# Point defects in crystals that contain scandium, defect formation energy, gap between filled and empty levels and maximum shift of a host atom

For 8 point defects in crystals that contain scandium, we calculated the defect formation energy, gap between filled and empty levels and maximum shift of a host atom with PBE, using CP2K. The results are collected in the following table.

```
crystal    crystal structure                                               defect  defect formation energy (eV)  gap between filled and empty levels (eV)  max. shift of a host atom (Å)
ScTaO4                  Cmmm                  Ta-on-Sc antisite, cell of 24 atoms                          3.28                                     0.000                            0.2
Ba2ScTaO6             P4/mmm                    Cu interstitial, cell of 31 atoms                          4.95                                     0.000                            0.5
Sc2AlGaN4             P4/mmm                  Al-on-Ga antisite, cell of 32 atoms                         −2.08                                     0.351                            0.1
LuSc2F9                 Cmmm                    Lu interstitial, cell of 25 atoms                          2.18                                     0.458                            0.9
Sc2AlN3                P-3m1                  Al-on-Sc antisite, cell of 24 atoms                          1.95                                     0.643                            0.1
Sc4SnO8                 C2/m  O vacancy (next to 2 Sc and 1 Sn), cell of 25 atoms                          3.95                                     2.257                            0.3
ScAlGa2N4              P-42m                  Al-on-Sc antisite, cell of 32 atoms                          0.16                                     2.391                            0.1
Cs2KScCl6              Fm-3m                   K-on-Cs antisite, cell of 30 atoms                          0.48                                     4.007                            0.0
```

Crystals with a larger maximum shift of a host atom mostly have a higher defect formation energy as well. An exception: the Al-on-Ga antisite in Sc2AlGaN4 has a maximum shift of a host atom of 0.1 Å and the K-on-Cs antisite in Cs2KScCl6 one of 0.0 Å, so the maximum shift of a host atom of the Al-on-Ga antisite in Sc2AlGaN4 is larger. Even so, the defect formation energy of the Al-on-Ga antisite in Sc2AlGaN4 (−2.08 eV) is lower than that of the K-on-Cs antisite in Cs2KScCl6 (0.48 eV). Likewise, the Lu interstitial in LuSc2F9 does not follow the tendency when set beside the O vacancy in Sc4SnO8. Its maximum shift of a host atom (0.9 Å) is larger than that of the O vacancy in Sc4SnO8 (0.3 Å), while its defect formation energy (2.18 eV) is lower than that of the O vacancy in Sc4SnO8 (3.95 eV). These are neutral defects. Their energies are calculated for atoms exchanged with the pure elements.